### Crystals that contain germanium: effective hole mass and maximum zone-centre phonon frequency without LO shift

This table gathers the effective hole mass and maximum zone-centre phonon frequency without LO shift of 9 crystals that contain germanium, all computed at the rev-vdW-DF2 level with VASP.

| crystal | structure | hole mass (mₑ) | max. phonon at Γ, no LO shift (cm⁻¹) |
|---|---|---|---|
| Ge3SnTe2Se2 | Pm | 0.4 | 187 |
| Ge2TeSe | P2_1/m | 0.3 | 176 |
| GeO | P4/nmm | 1.3 | 471 |
| Mg3GeO4 | Cm | 1.8 | 602 |
| Ge4TeSe3 | Pm | 0.3 | 208 |
| Ge2O3 | Cmcm | 1.7 | 651 |
| Ga2Ge2O5 | P-3m1 | 1.1 | 494 |
| Y2Ge2O5 | P-3m1 | 1.6 | 469 |
| MgGeO2 | P4/nmm | 1.2 | 728 |

The maximum zone-centre phonon frequency without LO shift ranges from 176 cm⁻¹ for Ge2TeSe to 728 cm⁻¹ for MgGeO2. Crystals with a higher maximum zone-centre phonon frequency without LO shift tend, on the whole, to have a larger effective hole mass as well. One departure from the rule concerns Ga2Ge2O5 and Y2Ge2O5. Although Ga2Ge2O5 has the higher maximum zone-centre phonon frequency without LO shift (494 cm⁻¹, compared with 469 cm⁻¹), its effective hole mass of 1.1 mₑ is smaller than the 1.6 mₑ of Y2Ge2O5. A mean maximum zone-centre phonon frequency without LO shift of 190 cm⁻¹ is found for the 3 entries that contain selenium, compared with 569 cm⁻¹ for the rest.